# Table of density, Young's modulus and mean nearest-neighbour distance for crystals of space group P2/m

The density, Young's modulus and mean nearest-neighbour distance were calculated for 9 crystals of space group P2/m. The method is SevenNet-0. The program is SevenNet. The column for mean atomic mass follows directly from each formula.

```
crystal,density (g/cm³),Young's modulus (GPa),mean atomic mass (u),mean nearest-neighbour distance (Å)
Hf4TaNb3Re4,14.17,70.8,160,2.8225
Co4PdPt2Ir,14.28,173.8,116,2.6155
MnNi2Pt,11.90,143.7,92,2.5649
Li4Mg2ZnCdAg8,6.70,24.1,70,2.7730
HfNb2VN4,9.18,180.8,59,2.1661
Ca3Cu2HgO6,5.75,110.8,45,2.0798
ScAlCu2O4,4.69,139.9,33,1.8936
Ca4Li5Al3,1.57,31.7,23,3.0284
Ca4Li7Al,1.23,23.6,20,3.0774
```

The Young's modulus and the mean nearest-neighbour distance tend to move in opposite directions. A higher Young's modulus mostly goes with a smaller mean nearest-neighbour distance. One exception is Co4PdPt2Ir. It has a higher Young's modulus than Ca3Cu2HgO6 (173.8 GPa against 110.8 GPa), but a larger mean nearest-neighbour distance (2.6155 Å against 2.0798 Å).

The trend likewise fails for HfNb2VN4 and ScAlCu2O4. With 180.8 GPa, HfNb2VN4 has a higher Young's modulus than ScAlCu2O4 at 139.9 GPa. But HfNb2VN4 has a larger mean nearest-neighbour distance: 2.1661 Å against 1.8936 Å. Split the table into the 3 crystals that contain lithium and the rest. The mean Young's modulus is 26.5 GPa for the first group and 136.6 GPa for the second. The Young's modulus is highest for HfNb2VN4 (180.8 GPa) and lowest for Ca4Li7Al (23.6 GPa).